**Table of substitution energy, distance to the site's neighbours and maximum gap near the Fermi level for point defects in crystals that contain nitrogen**

Listed here are 12 point defects in crystals that contain nitrogen together with their substitution energy, distance to the site's neighbours and maximum gap near the Fermi level, each obtained from a PBE calculation in VASP.

```
crystal     crystal structure                                                               defect  substitution energy (eV)  mean distance to neighbours (Å)  max. gap near the Fermi level (eV)
Si3N4                    P31c                                            B-doped, cell of 28 atoms                       2.6                           1.6105                               4.604
BN                zinc blende                                           Si-doped, cell of 54 atoms                       5.1                           1.7002                               4.168
CaCN2                    R-3m                                            B-doped, cell of 32 atoms                       1.1                           1.3377                               3.430
ScInN2                   R-3m                                           Al-doped, cell of 28 atoms                       2.1                           2.1617                               1.788
GaAlN2                   C222  Pb-doped, −0.5% biaxial strain in the (110) plane, cell of 32 atoms                       6.3                           2.2540                               1.501
Sc3In2N5                 C2/m                                           Sn-doped, cell of 30 atoms                       5.4                           2.2697                               1.476
Ge3N4                   I-43d                                           In-doped, cell of 28 atoms                       2.0                           2.0998                               1.209
Sc2GaN3                 P-3m1                                           In-doped, cell of 24 atoms                       4.7                           2.2988                               1.144
GaN               zinc blende                                           Hg-doped, cell of 32 atoms                       4.9                           2.2386                               1.112
Sc2AlN3                  Immm                                           Sn-doped, cell of 30 atoms                       5.2                           2.2177                               0.867
ScAlN2                   R-3m                                           Zn-doped, cell of 32 atoms                       4.0                           2.1973                               0.668
AlGa3In2N6               P3m1                                           Ti-doped, cell of 48 atoms                       0.3                           1.9896                               0.439
```

- The distance to the site's neighbours is largest for In-doped Sc2GaN3 and smallest for B-doped CaCN2, with values of 2.2988 Å and 1.3377 Å.
- Crystals with a larger distance to the site's neighbours mostly also have a higher substitution energy.
- Not every pair follows the pattern. For Al-doped ScInN2 and Si-doped BN, the distances to the site's neighbours are 2.1617 Å and 1.7002 Å, so Al-doped ScInN2 has the larger distance to the site's neighbours, yet the substitution energies are 2.1 eV and 5.1 eV, and the substitution energy of Al-doped ScInN2 is the lower one.